## Crystals that contain phosphorus: density of states near the Fermi level, mean nearest-neighbour distance and net spin moment per atom

Listed below are 8 crystals that contain phosphorus. Their density of states near the Fermi level, mean nearest-neighbour distance and net spin moment per atom were calculated in VASP with PBE.

```
crystal    structure  DOS within 0.2 eV of the Fermi level (states/eV per atom)  mean nearest-neighbour distance (Å)  net moment per atom (μB)
BaMnBiP       I4/mmm                                                        0.7                                2.887                      0.93
Cr2PI           Amm2                                                        0.7                                2.560                      0.00
CrP        rock salt                                                        0.6                                2.446                      1.38
MnPtP          P-62m                                                        0.7                                2.375                      1.05
Mn4P           Pm-3m                                                        0.8                                2.336                      2.60
Fe2CuAuP2      P-4m2                                                        0.9                                2.310                      0.56
Ni2PBr           R3m                                                        1.1                                2.207                      0.11
SmB5P           P4mm                                                        1.1                                1.864                      0.84
```

Mostly, a crystal with a larger mean nearest-neighbour distance has a lower density of states near the Fermi level. BaMnBiP and CrP go against this. BaMnBiP has the larger mean nearest-neighbour distance (2.887 Å against 2.446 Å) but a higher density of states near the Fermi level (0.7 states/eV per atom against 0.6 states/eV per atom).